The following table collects formation energy, volume per atom and density for 11 crystals of space group P2. These are calculated values, obtained with MACE-MPA-0 using MACE 0.3.16. The mean atomic mass in the table is not a result of the calculations. It follows directly from the formula.

| crystal | formation energy (eV/atom) | mean atomic mass (u) | volume per atom (Å³) | density (g/cm³) |
|---|---|---|---|---|
| Hf2TiSi3O12 | -3.168 | 37.8 | 16.04 | 3.9 |
| ZrTiGe2O8 | -2.504 | 34.4 | 12.06 | 4.7 |
| TiSiCO6 | -2.336 | 20.4 | 13.58 | 2.5 |
| Ta4SbAs3O16 | -2.332 | 55.3 | 13.95 | 6.6 |
| HfSn3O8 | -2.267 | 55.2 | 12.35 | 7.4 |
| ZrSn3O8 | -2.209 | 47.9 | 12.50 | 6.4 |
| HfGe3O8 | -2.207 | 43.7 | 10.19 | 7.1 |
| GeSnO4 | -1.647 | 42.6 | 16.44 | 4.3 |
| Hf3SnS8 | -1.128 | 75.9 | 21.98 | 5.7 |
| HfTaNbSi6 | -0.479 | 69.0 | 15.06 | 7.6 |
| GeSnBi2Sb2Te8 | -0.135 | 133.8 | 34.93 | 6.4 |

Crystals with a higher mean atomic mass tend to have a higher formation energy as well. We should not read too much into this tendency. For Ta4SbAs3O16 the mean atomic mass is 55.3 u and for GeSnO4 it is 42.6 u, so Ta4SbAs3O16 has the higher mean atomic mass. Its formation energy, however, is lower, at -2.332 eV/atom against -1.647 eV/atom. Among the crystals in the table, GeSnBi2Sb2Te8 has the highest formation energy (-0.135 eV/atom), and Hf2TiSi3O12 has the lowest formation energy (-3.168 eV/atom). On average, the formation energy is -2.334 eV/atom for the 8 crystals that contain oxygen and -0.581 eV/atom for the rest.